The table lists net spin moments per atom for 10 crystals of space group P4/mmm, calculated with PBEsol in FLEUR. All crystals were first relaxed with LDA, and the calculations were then performed on the relaxed structures. The mean atomic mass depends only on the formula of a crystal and is therefore not part of the calculated results.

| crystal | net moment per atom (μB) | mean atomic mass (u) |
|---|---|---|
| HfGa3Ni12 | 0.00 | 68.25 |
| NbAlCo6 | 0.21 | 59.19 |
| CoNiC2 | 0.22 | 35.41 |
| Mn6ZnInN2 | 0.69 | 53.78 |
| NaMn6ZnN2 | 0.96 | 44.60 |
| Mn6ZnAgN2 | 0.97 | 53.09 |
| Mn6ZnAuN2 | 0.98 | 62.00 |
| Mn3FePt12 | 1.06 | 160.10 |
| MnZnS2 | 1.06 | 46.11 |
| Mn3FeNi12 | 1.13 | 57.81 |

The mean atomic mass and the net spin moment per atom vary largely independently of one another across the table. Of the crystals in the table, 7 contain manganese. Their mean net spin moment per atom is 0.98 μB, against 0.14 μB for the others.